The table that follows reports the maximum atomic spin moment and maximum gap near the Fermi level of 6 point defects in crystals that contain selenium, each calculated with mBJ in VASP 6.6.1. Before these calculations, the structures had been relaxed with PBEsol.

| crystal | crystal structure | defect | max. spin moment of an atom (μB) | max. gap near the Fermi level (eV) |
|---|---|---|---|---|
| K2Se | I4/mmm | K vacancy, +1.5% biaxial strain in the (001) plane, cell of 23 atoms | 0.16 | 4.148 |
| BeSe | zinc blende | H interstitial, cell of 55 atoms | 0.31 | 1.473 |
| Zn4SeS3 | Pmm2 | Bi-doped, cell of 32 atoms | 0.48 | 1.337 |
| Zn3HgSe2S2 | Amm2 | 12.5% Sb | 0.26 | 1.333 |
| Zn2SeS | R3m | Sb-doped, cell of 28 atoms | 0.32 | 1.230 |
| VTl3Se4 | I-43m | I-doped, cell of 32 atoms | 1.03 | 1.043 |

The values of the maximum atomic spin moment span from 0.16 μB, found for the K vacancy in K2Se, to 1.03 μB, found for I-doped VTl3Se4. There is a broad tendency for the maximum gap near the Fermi level to be smaller in crystals whose maximum atomic spin moment is larger. An exception is the H interstitial in BeSe: its maximum atomic spin moment is larger than that of Zn3HgSe2S2 with 12.5% Sb (0.31 μB against 0.26 μB), yet its maximum gap near the Fermi level is larger (1.473 eV against 1.333 eV).